**Table of energy above the bulk and mean nearest-neighbour distance for single layers that contain tellurium**

Below, the energy above the bulk and mean nearest-neighbour distance are listed for 17 single layers that contain tellurium. These values were obtained from calculations with LDA in CP2K 2026.2.

| crystal | energy above the bulk (J/m²) | mean nearest-neighbour distance (Å) |
|---|---|---|
| MnBi2Te4 | 0.3 | 2.94 |
| Tl2GePbTe2 | 0.2 | 2.76 |
| GaTlGe2Te2 | 0.2 | 2.57 |
| CuTe | 0.2 | 2.57 |
| ZrTe2 | 0.3 | 2.86 |
| InGeSbTe4 | 0.3 | 2.92 |
| GeBi2Te2S2 | 0.3 | 2.84 |
| ZrTiTe4 | 0.3 | 2.77 |
| TiVMo2Te8 | 0.4 | 2.70 |
| ScGeBiTe4 | 0.3 | 2.92 |
| Mo2Te3Se | 0.2 | 2.65 |
| GePbTeC | 0.4 | 2.23 |
| TiTe2 | 0.3 | 2.73 |
| GaTe | 0.2 | 2.52 |
| InTe | 0.2 | 2.78 |
| Bi2TeSe2 | 0.3 | 2.92 |
| B2TeC | 0.4 | 1.78 |

The mean nearest-neighbour distance is largest for MnBi2Te4 (2.94 Å) and smallest for B2TeC (1.78 Å). When the crystals are compared by energy above the bulk and by mean nearest-neighbour distance, no clear connection between the two is found.